The following table reports calculated density of states near the Fermi level and maximum atomic spin moment for 12 films with (111) faces. The calculations were made with LDA, and FLEUR MaX-R8.1 was used throughout. Before these calculations, the structures were relaxed with a different method, PBE.

```
crystal        crystal structure                     film  DOS within 0.2 eV of the Fermi level (states/eV per atom)  max. spin moment of an atom (μB)
FeNi3(111)            Cu3Au type                    8.2 Å                                                       0.93                              2.85
Fe3Pt(111)            Cu3Au type                    8.6 Å                                                       1.32                              2.77
Fe2Ni3(111)                    –  10 Å, Fe at the surface                                                       1.47                              2.37
CoRh(111)                      –   8 Å, Rh at the surface                                                       1.66                              1.77
Co(111)                      fcc                   12.2 Å                                                       1.04                              1.73
CoNi(111)                      –   8 Å, Ni at the surface                                                       1.45                              1.67
CoRu(111)                      –   8 Å, Ru at the surface                                                       1.69                              1.13
CeY2Sn9(111)                   –    8 Å, Y at the surface                                                       0.91                              0.81
La2CeSn9(111)                  –   8 Å, La at the surface                                                       0.94                              0.76
Ni(111)                      fcc                   10.2 Å                                                       1.89                              0.68
Ni3Au2(111)                    –  10 Å, Au at the surface                                                       1.30                              0.67
Ni3Ag2(111)                    –  10 Å, Ag at the surface                                                       1.26                              0.66
```

The maximum atomic spin moment and the density of states near the Fermi level do not appear to be related in any systematic way here.